Poisson's ratio and Young's modulus for crystals of two elements

The following 20 crystals of two elements are listed with their Poisson's ratio and Young's modulus, as calculated in GPAW with PBE+D3.

\begin{tabular}{lrrr}
\hline
crystal & structure & Poisson's ratio & Young's modulus (GPa) \\
\hline
CuBr & zinc blende & 0.403 & 30.93 \\
InS & rock salt & 0.383 & 42.44 \\
CdSe & wurtzite & 0.378 & 36.92 \\
LiBr & zinc blende & 0.371 & 17.99 \\
CdTe & wurtzite & 0.357 & 34.16 \\
InN & zinc blende & 0.322 & 136.99 \\
LiPb & CsCl type & 0.319 & 40.04 \\
InSb & wurtzite & 0.294 & 52.14 \\
LaSn3 & Cu3Au type & 0.275 & 79.24 \\
LiHg & CsCl type & 0.275 & 43.83 \\
AlAs & wurtzite & 0.269 & 98.39 \\
AlSb & wurtzite & 0.268 & 74.01 \\
Mg2Sn & antifluorite & 0.262 & 61.11 \\
CaHg & CsCl type & 0.255 & 58.41 \\
GaAs & wurtzite & 0.250 & 100.08 \\
SrO & rock salt & 0.234 & 142.27 \\
Mg2Si & antifluorite & 0.171 & 112.23 \\
Mg2Ge & antifluorite & 0.169 & 104.38 \\
SiC & P6\_3mc & 0.167 & 437.82 \\
SiC & zinc blende & 0.166 & 438.82 \\
\hline
\end{tabular}

In most cases, the higher the Young's modulus, the lower the Poisson's ratio. Against the tendency: Young's modulus 136.99 GPa for InN and 58.41 GPa for CaHg, Poisson's ratio 0.322 and 0.255. The Poisson's ratio of InN is thus higher despite its higher Young's modulus. With only one element changing down its group, the Poisson's ratio does not move monotonically (Mg2Si 0.171, Mg2Ge 0.169, Mg2Sn 0.262).